## The mean nearest-neighbour distance, density and formation energy of crystals that contain germanium

Using PBE as implemented in VASP, the mean nearest-neighbour distance, density and formation energy were computed for 10 crystals that contain germanium. The table summarizes these values.

```
crystal     structure  mean nearest-neighbour distance (Å)  density (g/cm³)  formation energy (eV/atom)
Ni2Pd2SiGe        P-6                                 2.40             8.98                     -0.5357
Ge3SnPb2        I-4m2                                 2.75             6.44                      0.1831
Ti3V3Si2Ge      P-62m                                 2.54             5.30                     -0.5390
Ge3Sn           P-3m1                                 2.55             5.15                      0.0527
SnGeSiC         P-4m2                                 2.23             5.13                      0.5151
SiGe2Sn         I-42d                                 2.50             4.72                      0.0430
Si4Ge5Sn2C         Cm                                 2.33             4.55                      0.2563
Si4GeSnC4        P3m1                                 1.97             4.37                      0.2979
Zr3Si2GeN8         Pm                                 1.85             4.35                     -0.9587
SiGeO4          P-3m1                                 1.66             2.38                     -2.1141
```

The values of mean nearest-neighbour distance span the interval between SiGeO4, at 1.66 Å, and Ge3SnPb2, at 2.75 Å. A higher density usually goes together with a larger mean nearest-neighbour distance in this table. Not every pair follows this rule. With 8.98 g/cm³ against 5.15 g/cm³, Ni2Pd2SiGe has a higher density than Ge3Sn, but its mean nearest-neighbour distance is smaller: 2.40 Å compared with 2.55 Å.